**Calculated outward shift of the neighbours and maximum gap near the Fermi level of zinc vacancies**

Listed here are outward shift of the neighbours and maximum gap near the Fermi level for 9 zinc vacancies. The values were obtained from calculations with PBEsol in GPAW.

```
crystal      crystal structure                                                                                        defect  mean outward shift of neighbours (Å)  max. gap near the Fermi level (eV)
ZnTe                    P6_3mc                                                    Zn vacancy (site 2 of 2), cell of 31 atoms                                −0.172                               1.267
MgZn2BeS4                  R3m                                                    Zn vacancy (site 1 of 2), cell of 31 atoms                                −0.086                               2.664
Zn3BeSeS3                 P3m1                                                    Zn vacancy (site 2 of 3), cell of 31 atoms                                −0.102                               2.321
ZnS                     P6_3mc                                                    Zn vacancy (site 2 of 2), cell of 31 atoms                                −0.065                               2.107
Zn2TeSe                   P3m1  Zn vacancy (next to 1 Se and 3 Te), +3% biaxial strain in the (0001) plane, cell of 35 atoms                                −0.166                               0.454
Zn2Cd2TeSe3               P3m1                                          Zn vacancy (next to 1 Se and 3 Te), cell of 31 atoms                                −0.160                               0.511
Zn2Hg2SeS3                P3m1                                                    Zn vacancy (site 2 of 2), cell of 31 atoms                                −0.061                               0.340
MgZn3SeS3                  R3m                                                    Zn vacancy (next to 4 S), cell of 31 atoms                                −0.007                               1.827
ZnSe2                     Pa-3                                                                  Zn vacancy, cell of 23 atoms                                −0.031                               0.655
```

No clear relation between the outward shift of the neighbours and the maximum gap near the Fermi level is seen in this table. The largest outward shift of the neighbours in the table is found for the Zn vacancy in MgZn3SeS3 (−0.007 Å), the smallest for the Zn vacancy in ZnTe (−0.172 Å). Averaged over the 3 crystals that contain tellurium, the outward shift of the neighbours is −0.166 Å. The remaining crystals average −0.059 Å.